The band gap and effective hole mass of crystals of space group P6_3mc

Listed here are 16 crystals of space group P6_3mc with their band gap and effective hole mass, all calculated with rev-vdW-DF2 using VASP.

| crystal | band gap (eV) | hole mass (mₑ) |
|---|---|---|
| Ga2TeSe | 0.320 | 0.2 |
| Ga4TeSe3 | 0.364 | 0.1 |
| MgIn2S4 | 0.495 | 1.5 |
| SnSeS | 0.548 | 0.8 |
| HgPbSeS | 0.557 | 1.5 |
| ZnPbSeS | 0.575 | 0.5 |
| MoTeSe | 0.645 | 1.2 |
| GaSe | 0.672 | 0.2 |
| PtS2 | 0.710 | 1.4 |
| WTeSe | 0.782 | 1.0 |
| GaInS2 | 0.867 | 0.3 |
| ZrS2 | 0.880 | 0.8 |
| Al2TeSe | 0.907 | 0.3 |
| SnS2 | 1.002 | 1.1 |
| MgPbSeS | 1.302 | 0.7 |
| SnO2 | 1.510 | 1.5 |

At 1.510 eV, the band gap of SnO2 is the largest in the table. The band gap of Ga2TeSe, at 0.320 eV, is the smallest. Within this set of crystals, the band gap cannot be read off from the effective hole mass. Taking the 3 crystals that contain tin separately gives a mean band gap of 1.020 eV, while the remaining crystals average 0.698 eV.